Here we have 10 crystals of three elements, and the table gives their band gap and volume per atom as we calculate them with BLYP in SIESTA 5.4.2. One column is not a calculated result: the mean atomic mass, which we read off the formula.

| crystal | structure | mean atomic mass (u) | band gap (eV) | volume per atom (Å³) |
|---|---|---|---|---|
| ZnSO4 | Pnma | 26.9 | 3.627 | 12.14 |
| LiNbO3 | R3c | 29.6 | 3.270 | 11.33 |
| Hf3TiO8 | Amm2 | 59.3 | 2.640 | 11.50 |
| HfPbO3 | cubic perovskite | 86.7 | 2.349 | 14.85 |
| KNbO3 | R3m | 36.0 | 2.273 | 13.85 |
| HfGeO3 | cubic perovskite | 59.8 | 1.346 | 14.24 |
| W2MoO9 | P-3m1 | 50.6 | 0.197 | 14.42 |
| CaCoO2 | P4/mmm | 32.8 | 0.000 | 12.28 |
| Sc3SnB | Pm-3m | 52.9 | 0.000 | 20.89 |
| Sc3PbB | Pm-3m | 70.6 | 0.000 | 21.32 |

When the volume per atom goes up, the band gap mostly goes down. Take HfPbO3 and CaCoO2. The volume per atom of HfPbO3 is larger, 14.85 Å³ against 12.28 Å³, but its band gap, 2.349 eV, is larger than that of CaCoO2, 0.000 eV.

The volume per atom doesn't separate ZnSO4 from CaCoO2 (12.14 Å³ against 12.28 Å³), but the band gap does: 3.627 eV against 0.000 eV. Of all these crystals, LiNbO3 shows the smallest volume per atom at 11.33 Å³, while Sc3PbB reaches 21.32 Å³, the largest volume per atom here.

Keep in mind that BLYP usually makes volumes slightly too large and densities slightly too small.